### Values of change in volume per atom and distance to the site's neighbours for zinc-doped crystals

The table lists 10 zinc-doped crystals together with their change in volume per atom and distance to the site's neighbours. All values were calculated with PBE in the unnamed code.

```
crystal    crystal structure                      defect  change in volume (%)  mean distance to neighbours (Å)
AlBSb2                   R3m  Zn-doped, cell of 28 atoms                   2.0                             2.66
Co2NiSi6               P-3m1  Zn-doped, cell of 36 atoms                   0.8                             2.43
LaOs4As12               Im-3  Zn-doped, cell of 34 atoms                   0.5                             2.66
TaAlRu2               P4/mmm  Zn-doped, cell of 32 atoms                   0.2                             2.69
AlGaPN                  Pmm2  Zn-doped, cell of 32 atoms                  -0.2                             2.24
Al2GaP3                   Cm  Zn-doped, cell of 24 atoms                  -0.3                             2.38
GaAs             zinc blende  Zn-doped, cell of 32 atoms                  -0.3                             2.46
LuInAu2              Heusler  Zn-doped, cell of 32 atoms                  -0.3                             3.01
GaInSbAs                Pmm2  Zn-doped, cell of 32 atoms                  -0.4                             2.59
Ga3In2Sb5                 C2  Zn-doped, cell of 30 atoms                  -1.0                             2.66
```

We find no clear trend connecting distance to the site's neighbours and change in volume per atom for these crystals. Zn-doped AlBSb2 has a distance to the site's neighbours of 2.66 Å and Zn-doped TaAlRu2 one of 2.69 Å, so the two are nearly equal in this respect. Their change in volume per atom tells a different story: 2.0 % for Zn-doped AlBSb2, 0.2 % for Zn-doped TaAlRu2. It helps to look at a subset. Among the crystals, 5 contain gallium. Their mean change in volume per atom is -0.4 %, against 0.6 % for the remaining ones. Zn-doped AlBSb2 has the largest change in volume per atom in the table, 2.0 %. At the other end, Zn-doped Ga3In2Sb5 has the smallest change in volume per atom, -1.0 %.